Computed volume per atom, density and formation energy for a set of crystals of space group Pmm2 that contain cobalt

For 19 crystals of space group Pmm2 that contain cobalt, the volume per atom, density and formation energy were calculated with PBEsol, using VASP 6.6.1. The results are gathered in the table below.

| crystal | volume per atom (Å³) | density (g/cm³) | formation energy (eV/atom) |
|---|---|---|---|
| BaEuCoAgAs2 | 23.32 | 7.19 | -0.609 |
| CoCuAgSn | 14.62 | 9.91 | 0.065 |
| CoCu4Ag3 | 13.30 | 9.93 | 0.207 |
| MnFeCo2Pt4 | 13.28 | 15.77 | -0.181 |
| Ti2Al6Co2NiCu | 13.28 | 5.19 | -0.378 |
| FeCo2Pd3 | 12.85 | 10.62 | 0.026 |
| MnCoAs | 12.36 | 8.45 | -0.186 |
| AlCoNiPt | 12.29 | 11.47 | -0.356 |
| TiTaAl3Co6Ni | 12.01 | 8.32 | -0.336 |
| MnCoCu5Pd | 11.88 | 9.40 | 0.061 |
| K2TiCoO4 | 11.86 | 4.36 | -1.802 |
| Ti2NbCo8W | 11.80 | 9.90 | -0.220 |
| Co2Ni3PdRu2 | 11.73 | 10.67 | 0.196 |
| TiFeCoNi | 11.71 | 7.85 | -0.198 |
| TaNb3Co12 | 11.51 | 10.53 | -0.237 |
| MnCoNi5Pd | 11.18 | 9.54 | 0.011 |
| Co8SiGe3 | 10.90 | 9.11 | -0.238 |
| Co6NiRh | 10.85 | 9.85 | 0.025 |
| CoNi2Cu | 10.62 | 9.38 | 0.063 |

Among the crystals in the table, BaEuCoAgAs2 has the largest volume per atom (23.32 Å³), and CoNi2Cu has the smallest volume per atom (10.62 Å³). No clear connection between the volume per atom and the formation energy can be seen among the crystals listed. If we take the 3 crystals that contain silver, their mean volume per atom is 17.08 Å³. For the remaining crystals it is 11.88 Å³. A similar volume per atom does not mean a similar formation energy. K2TiCoO4 (11.86 Å³) and Ti2NbCo8W (11.80 Å³) show this, with formation energies of -1.802 eV/atom and -0.220 eV/atom.